### Volume per atom and density of crystals that contain tantalum from calculation

Below are 21 crystals that contain tantalum. Their volume per atom and density come from r2SCAN+SOC calculations carried out in the unnamed code. Unlike the other columns, the mean atomic mass comes directly from the formula, not from the calculations.

\begin{tabular}{lrrr}
\hline
crystal & mean atomic mass (u) & volume per atom (Å³) & density (g/cm³) \\
\hline
LaTaO4 (Pbca) & 64.0 & 13.8 & 7.7 \\
Zr2TaGe2 (P4/mbm) & 101.7 & 18.4 & 9.2 \\
Ta2Al3Cu (R-3m) & 84.4 & 14.8 & 9.4 \\
TaNbVN3 (P-6) & 61.1 & 10.6 & 9.5 \\
TiTaC2 (Pmmn) & 63.2 & 10.6 & 9.9 \\
TiTaCu2 (Heusler) & 89.0 & 14.5 & 10.2 \\
TaSn2 (I4/mcm) & 139.5 & 22.3 & 10.4 \\
TaWSi2Ge2 (Amm2) & 94.4 & 14.7 & 10.6 \\
TaMoN2 (Pmm2) & 76.2 & 10.4 & 12.1 \\
Ta3MoSi2 (Fmm2) & 115.8 & 15.6 & 12.3 \\
TiTa2Ru3 (P4/mmm) & 118.8 & 15.3 & 12.9 \\
HfTa2NbN4 (Pmm2) & 86.2 & 11.0 & 13.0 \\
Ta4NbC4 (I4/m) & 96.1 & 12.1 & 13.1 \\
TaWMo2N2 (P4mm) & 97.5 & 12.1 & 13.3 \\
TaRu3 (Cu3Au type) & 121.0 & 14.5 & 13.8 \\
HfTaWC3 (Imm2) & 96.6 & 11.2 & 14.3 \\
Ta2WCN2 (Pm) & 97.6 & 11.3 & 14.4 \\
Ta3Mo2 (R-3m) & 146.9 & 16.9 & 14.4 \\
Ta3WMo2 (P4/mmm) & 153.1 & 16.7 & 15.2 \\
TaAl2W5 (P-4m2) & 144.3 & 15.7 & 15.3 \\
TaPt4 (I4/m) & 192.3 & 15.5 & 20.5 \\
\hline
\end{tabular}

Among these crystals, TaMoN2 has the smallest volume per atom, 10.4 Å³, while that of TaSn2 is largest, 22.3 Å³. The mean atomic mass and the volume per atom tend to rise together: a higher mean atomic mass usually means a larger volume per atom. The tendency does not hold for Ta2WCN2 and Ta2Al3Cu. Although Ta2WCN2 has the higher mean atomic mass, 97.6 u compared with 84.4 u, its volume per atom of 11.3 Å³ is smaller than the 14.8 Å³ of Ta2Al3Cu. Of the crystals listed, 5 contain nitrogen. Their mean volume per atom is 11.1 Å³, compared with 15.2 Å³ for the others.